### Minimum optical phonon frequency, mean nearest-neighbour distance and band gap calculated for crystals that contain iodine

Calculated values of the minimum optical phonon frequency, mean nearest-neighbour distance and band gap are reported for 11 crystals that contain iodine. VASP was used throughout, with LDA as the method.

| crystal | structure | min. optical phonon at Γ (cm⁻¹) | mean nearest-neighbour distance (Å) | band gap (eV) |
|---|---|---|---|---|
| Mg2AsI | P3m1 | 40.67 | 2.59 | 0.7 |
| Mg2IBr3 | P-6m2 | 25.33 | 2.59 | 1.5 |
| ZnCdSb3I | Cc | 31.63 | 2.67 | 0.9 |
| Cd2IBr3 | P-6m2 | −39.71 | 2.68 | 0.0 |
| CsICl2 | R-3m | 53.69 | 2.77 | 2.0 |
| MgI2 | R-3m | 66.05 | 2.88 | 3.0 |
| Na2ICl | R-3m | 85.48 | 2.88 | 3.0 |
| Ca2PI | R-3m | 78.46 | 2.91 | 1.3 |
| RbPbIBrCl | Pmmm | −58.25 | 3.10 | 1.0 |
| Tl2ICl | R-3m | 40.71 | 3.17 | 1.5 |
| CsPbIBr2 | P4/mmm | −37.74 | 3.17 | 1.0 |

On the whole, crystals with a higher minimum optical phonon frequency are found to have a larger band gap. Contrary to this tendency, Mg2AsI has a higher minimum optical phonon frequency than RbPbIBrCl (40.67 cm⁻¹ against −58.25 cm⁻¹), while its band gap is smaller (0.7 eV against 1.0 eV). For the 4 crystals that contain bromine, the band gap averages 0.9 eV, against 1.8 eV for all other entries.

Negative entries in the phonon frequency table are to be read as imaginary frequencies. Where they occur, the structure is not stable in this form.